## Table of defect formation energy, density of states near the Fermi level and outward shift of the neighbours for lead vacancies

Each of the 8 lead vacancies below is given with its defect formation energy, density of states near the Fermi level and outward shift of the neighbours. These were calculated with r2SCAN in VASP.

```
crystal,crystal structure,defect,defect formation energy (eV),DOS within 0.4 eV of the Fermi level (states/eV per atom),mean outward shift of neighbours (Å)
Nb3Pb,Pm-3n,"Pb vacancy, cell of 31 atoms",3.752,1.121,-0.075
PdPb2,I4/mcm,"Pb vacancy, cell of 23 atoms",0.900,0.465,-0.029
Y2Pd2Pb,P4/mbm,"Pb vacancy, cell of 29 atoms",2.301,0.533,-0.011
Y5Pb3,P6_3/mcm,"Pb vacancy, cell of 31 atoms",3.595,0.691,-0.010
TiTaPb2O6,P4/mmm,"Pb vacancy, cell of 29 atoms",-1.520,0.150,0.039
NbPbO3,cubic perovskite,"Pb vacancy, cell of 39 atoms",-1.944,0.316,0.057
Li3Pb,Fm-3m,"Pb vacancy, cell of 31 atoms",1.607,0.311,0.064
Mg4PbAs2P2,P4/mmm,"Pb vacancy, cell of 35 atoms",2.475,0.510,0.149
```

The Pb vacancy in Nb3Pb has the highest defect formation energy in the table, 3.752 eV. The Pb vacancy in NbPbO3 has the lowest defect formation energy, -1.944 eV. Where the defect formation energy is higher, the density of states near the Fermi level is mostly higher as well. This does not hold for the Pb vacancy in TiTaPb2O6 and the Pb vacancy in NbPbO3. The Pb vacancy in TiTaPb2O6 has the higher defect formation energy of the two, -1.520 eV against -1.944 eV. Its density of states near the Fermi level of 0.150 states/eV per atom is lower than the 0.316 states/eV per atom of the Pb vacancy in NbPbO3.